# Films with (11-20) faces: minimum direct gap, surface energy and mean nearest-neighbour distance

Listed below are 8 films with (11-20) faces with their minimum direct gap, surface energy and mean nearest-neighbour distance, all calculated in the unnamed code with r2SCAN.

| crystal | crystal structure | film | minimum direct gap (eV) | surface energy (J/m²) | mean nearest-neighbour distance (Å) |
|---|---|---|---|---|---|
| Ti2Pt2SiGe(11-20) | R3m | 10.4 Å | 0.2 | 2.20 | 2.4897 |
| HgZnTe2(11-20) | R3m | 6.7 Å | 1.4 | 0.22 | 2.6561 |
| NaBiS2(11-20) | R-3m | 12.2 Å | 2.1 | 0.46 | 2.6553 |
| Ga2In3As5(11-20) | R3m | 4.2 Å | 2.1 | 0.46 | 2.4768 |
| GaAlP2(11-20) | P3m1 | 7.6 Å | 2.2 | 0.87 | 2.3190 |
| Zn3Hg2SeS4(11-20) | R3m | 4.0 Å | 2.2 | 0.26 | 2.3167 |
| ZnBe3Te2S2(11-20) | R3m | 9.6 Å | 2.7 | 0.34 | 2.2164 |
| LaY3O6(11-20) | P3m1 | 7.4 Å | 3.4 | 1.33 | 2.1976 |

The mean nearest-neighbour distance and the surface energy vary here without a clear connection. The surface energy ranges from 0.22 J/m² for HgZnTe2(11-20) to 2.20 J/m² for Ti2Pt2SiGe(11-20).